For this sheet I ran PBE calculations in VASP 6.6.1 on 13 crystals that contain neodymium. The table gives the resulting density of states near the Fermi level, mean nearest-neighbour distance and net spin moment per atom.

```
crystal                    DOS within 0.2 eV of the Fermi level (states/eV per atom)  mean nearest-neighbour distance (Å)  net moment per atom (μB)
LaNdCuO4 (I4mm)                                                                  0.8                               2.1917                     0.397
LaNdCrGa6 (F-43m)                                                                1.0                               2.6846                     0.580
Nd2Zn3Tl3 (Pmmm)                                                                 1.3                               3.2141                     0.940
NdSiGe (Imma)                                                                    1.4                               2.6638                     1.170
NdCoB2 (Pmn2_1)                                                                  1.4                               2.0518                     0.881
NdGaO3 (cubic perovskite)                                                        1.4                               2.0997                     0.600
LaNdBi2 (R-3m)                                                                   1.5                               3.3006                     0.801
NdFeSi (P4/nmm)                                                                  1.7                               2.5389                     1.112
NdFeO3 (cubic perovskite)                                                        1.7                               2.0726                     1.244
NdB6 (Pm-3m)                                                                     2.0                               1.8494                     0.506
NdO (P6_3/mmc)                                                                   2.5                               2.3747                     1.932
NdTe (rock salt)                                                                 2.5                               3.2222                     1.868
NdO (zinc blende)                                                                6.0                               2.3558                     1.989
```

The net spin moment per atom ranges from 0.397 μB for LaNdCuO4 up to 1.989 μB for NdO (zinc blende). Crystals with a higher density of states near the Fermi level mostly have a larger net spin moment per atom as well.

Not every pair follows this. For NdB6 the density of states near the Fermi level is 2.0 states/eV per atom and for Nd2Zn3Tl3 it is 1.3 states/eV per atom, so NdB6 has the higher density of states near the Fermi level, yet the net spin moment per atom of NdB6, 0.506 μB, is smaller than that of Nd2Zn3Tl3, 0.940 μB. Of the crystals in the table, 3 contain lanthanum. Their mean net spin moment per atom is 0.593 μB, against 1.224 μB for the remaining ones.